## Volume per atom and band gap of crystals of space group P4/mmm that contain oxygen

This table holds calculated values of the volume per atom and band gap for 12 crystals of space group P4/mmm that contain oxygen. All calculations used PBE and were run in Quantum ESPRESSO. Measured volumes are usually slightly smaller than those from PBE, so densities from PBE are usually slightly too low.

| crystal | volume per atom (Å³) | band gap (eV) |
|---|---|---|
| Ba2NbAsO6 | 14.504 | 0.000 |
| SrFe2PbO6 | 11.599 | 0.000 |
| SrRuSO2 | 15.619 | 0.000 |
| LaTiAl2O6 | 10.273 | 0.000 |
| HfPbSO2 | 17.714 | 1.478 |
| TiSiPb2O6 | 11.471 | 1.485 |
| TaGaSn2O6 | 12.746 | 1.623 |
| CaSc2HfO6 | 12.599 | 1.744 |
| RbLaTi2O6 | 12.380 | 1.771 |
| LaScGa2O6 | 11.370 | 1.846 |
| Na2Hf2O5 | 14.367 | 1.951 |
| RbLaHf2O6 | 14.197 | 3.407 |

Sorting by the band gap does not put the volume per atom in any recognisable order here.